## Crystals that contain scandium: calculated longitudinal speed of sound, Poisson's ratio and bulk modulus

Listed below are longitudinal speed of sound, Poisson's ratio and bulk modulus for 17 crystals that contain scandium. None of the values is measured, since all come from SevenNet-l3i5+D3(BJ) calculations in SevenNet.

```
crystal	longitudinal speed of sound (km/s)	Poisson's ratio	bulk modulus (GPa)
Sc2Te3 (R-3m)	3.03	0.249	28
LaSc2AlO6 (R3)	7.33	0.294	166
ScAl2InO6 (P-3m1)	8.15	0.295	195
GdScO3 (Pnma)	6.31	0.301	164
Sc2AsPO8 (I-4m2)	8.00	0.301	159
ScTaPb2O6 (Amm2)	4.49	0.314	114
ScGa2InO6 (P-3m1)	6.97	0.315	178
ScNbPb2O6 (Amm2)	4.62	0.317	105
Sc4GeO8 (C2/m)	6.90	0.320	124
ScInO3 (R3c)	6.75	0.326	167
Sc2AlInO6 (P-6m2)	7.53	0.335	175
Sc2TaNbGe4O16 (C2)	7.05	0.344	211
ScTaNbAlO8 (Cm)	6.94	0.353	170
ScAlGa2S6 (R3)	5.97	0.363	93
Sc2TaNbO8 (Cm)	6.78	0.364	161
ScInO3 (Cm)	5.96	0.370	139
ScPdAs (half-Heusler)	4.79	0.439	129
```

Where the longitudinal speed of sound is higher, the bulk modulus is usually higher as well. Sc2AsPO8 runs against this tendency when compared with ScTaNbAlO8. Its longitudinal speed of sound is higher, with 8.00 km/s as opposed to 6.94 km/s. Its bulk modulus, however, is lower, with 159 GPa as opposed to 170 GPa. A mean bulk modulus of 159 GPa is found for the 14 crystals that contain oxygen. The other crystals give a mean of 83 GPa. Sc2TaNbGe4O16 shows the highest bulk modulus in the table, with 211 GPa. Sc2Te3 lies at the other end, with 28 GPa.